Listed below are the volume per atom and formation energy of 9 crystals of space group C2/m. All values were obtained from calculations with PBE in VASP.

| crystal | volume per atom (Å³) | formation energy (eV/atom) |
|---|---|---|
| Ca4Fe3B2C3 | 16.86 | 0.106 |
| Si5Ge | 20.91 | 0.007 |
| CuSbS2 | 19.33 | −0.091 |
| GePbI4 | 39.28 | −0.422 |
| Ho3Ga9Fe2 | 17.49 | −0.458 |
| HfTa2V4N7 | 9.98 | −1.089 |
| NaLiCo2O4 | 8.99 | −1.401 |
| YSc6AlN8 | 11.63 | −1.725 |
| ZrHfGe2O8 | 11.37 | −2.478 |

Of the crystals listed, Ca4Fe3B2C3 has the highest formation energy, at 0.106 eV/atom, and ZrHfGe2O8 the lowest, at −2.478 eV/atom. As a rule, the crystals with the higher formation energy are also those with the larger volume per atom. This does not hold for Ca4Fe3B2C3 and GePbI4. The formation energy of Ca4Fe3B2C3 is higher (0.106 eV/atom against −0.422 eV/atom), but its volume per atom is smaller (16.86 Å³ against 39.28 Å³).